Below you will find 13 crystals that contain gallium with their net spin moment per atom and maximum atomic orbital moment, all of them computed with PBEsol+SOC in VASP. The relaxation of the structures was done separately, with PBEsol, before these calculations.

| crystal | structure | net moment per atom (μB) | max. orbital moment of an atom (μB) |
|---|---|---|---|
| DyGa5Co | P4/mmm | 0.64 | 2.487 |
| AlGaCo2Cu2Ru2 | P4mm | 0.41 | 0.066 |
| GaFe6Ge2 | P-62m | 1.35 | 0.065 |
| GaFe3 | P6_3/mmc | 1.59 | 0.050 |
| Ga2Fe4Co | R-3m | 1.23 | 0.049 |
| MnGaInTe4 | I-4 | 0.71 | 0.038 |
| MnGaNi2 | I4/mmm | 1.00 | 0.030 |
| MnGaNiRh | Pmmm | 1.11 | 0.022 |
| GdGa3O6 | R3 | 0.70 | 0.018 |
| GdGaO3 | C2/m | 1.39 | 0.016 |
| Ga2CoNi | P4/mmm | 0.04 | 0.015 |
| MnGa4 | Im-3m | 0.11 | 0.005 |
| Mn3Ga | P6_3/mmc | 0.78 | 0.001 |

Comparing the net spin moment per atom with the maximum atomic orbital moment, there is no clear relation between them for this set of crystals. If you separate the 3 crystals that contain iron from the others, the mean net spin moment per atom comes to 1.39 μB for them and 0.69 μB for the rest.